## Computed band gap and effective hole mass, crystals of space group P3m1

The table below gives calculated band gap and effective hole mass for 7 crystals of space group P3m1, obtained with LDA as implemented in Quantum ESPRESSO. The calculations use structures previously relaxed with a different method, PBE. Mean atomic mass depends only on the formula, so it is listed as given rather than computed.

```
crystal    band gap (eV)  mean atomic mass (u)  hole mass (mₑ)
CaZnCdS3           1.263                    52            0.63
MgZnCdS3           1.376                    50            0.43
ZnBeCdS3           1.497                    47            0.46
Al4As3P            1.512                    45            0.28
ScGaInN3           1.360                    45            0.65
MgZn2CdO4          0.499                    41            0.60
ZrSiC2             0.641                    36            2.09
```

There is a broad tendency for a larger band gap to go with a smaller effective hole mass. One counter-example is ScGaInN3, whose band gap of 1.360 eV is larger than the 0.499 eV of MgZn2CdO4. Even so, its effective hole mass is larger, at 0.65 mₑ compared with 0.60 mₑ.